**Computed bulk modulus, minimum optical phonon frequency, formation energy and shear modulus for crystals of space group Cm**

The following table holds bulk modulus, minimum optical phonon frequency, formation energy and shear modulus of 14 crystals of space group Cm, as computed with PET-OMat-S in UPET.

\begin{tabular}{lrrrr}
\hline
crystal & bulk modulus (GPa) & min. optical phonon at Γ (cm⁻¹) & formation energy (eV/atom) & shear modulus (GPa) \\
\hline
ZrHf2Ti2N5 & 255.4 & 125 & -1.7778 & 135.96 \\
Y3Sc2InN6 & 165.0 & 102 & -1.4685 & 107.44 \\
Zn6TeSe3S2 & 56.4 & 45 & -0.6877 & 27.25 \\
Nb3Te5Se & 60.8 & 68 & -0.4375 & 41.26 \\
Ga5As2P3 & 68.2 & 67 & -0.3801 & 44.16 \\
HfCrAs4 & 121.4 & 106 & -0.3411 & 58.07 \\
KBaAl2Au2 & 31.6 & 37 & -0.3382 & 13.87 \\
CoNi7SiGe7 & 139.9 & 67 & -0.3080 & 51.96 \\
Ga6AsN5 & 129.0 & 73 & -0.2955 & 75.09 \\
TaAl2Co3 & 166.4 & 96 & -0.2404 & 62.25 \\
Ga5Sb4As & 46.1 & 50 & -0.1688 & 29.67 \\
Ta2W2Mo & 241.7 & 115 & -0.0866 & 82.13 \\
AlIn3Bi2Sb2 & 34.6 & 19 & -0.0294 & 17.20 \\
SiGe & 72.2 & 61 & 0.0162 & 52.75 \\
\hline
\end{tabular}

We see a general tendency for a higher bulk modulus to go with a higher shear modulus. Not every pair follows the pattern. For CoNi7SiGe7 and HfCrAs4, the bulk moduli are 139.9 GPa and 121.4 GPa, so CoNi7SiGe7 has the higher bulk modulus, yet the shear moduli are 51.96 GPa and 58.07 GPa, and the shear modulus of CoNi7SiGe7 is the lower one.